**Crystals of space group R3m, computed band gap and volume per atom**

Calculations with r2SCAN in VASP were carried out for 9 crystals of space group R3m. The table gives the resulting band gap and volume per atom.

```
crystal      band gap (eV)  volume per atom (Å³)
SiSn3                  0.0                 31.25
ZnIn4As4S              0.2                 26.92
KScPBr                 2.5                 26.71
Zr4NiPt3Ge4            1.0                 18.91
Hf4NiPt3Ge4            0.9                 18.50
Zr2Si3Ge3C2            0.0                 17.89
Ti4NiPt3Ge4            0.9                 16.91
Al2Au2C3               0.0                 13.38
ScInO3                 2.8                 12.91
```

The table does not suggest any clear connection between the volume per atom and the band gap. Although the volume per atom is almost identical for ZnIn4As4S and KScPBr, at 26.92 Å³ and 26.71 Å³, their band gap differs markedly: 0.2 eV against 2.5 eV.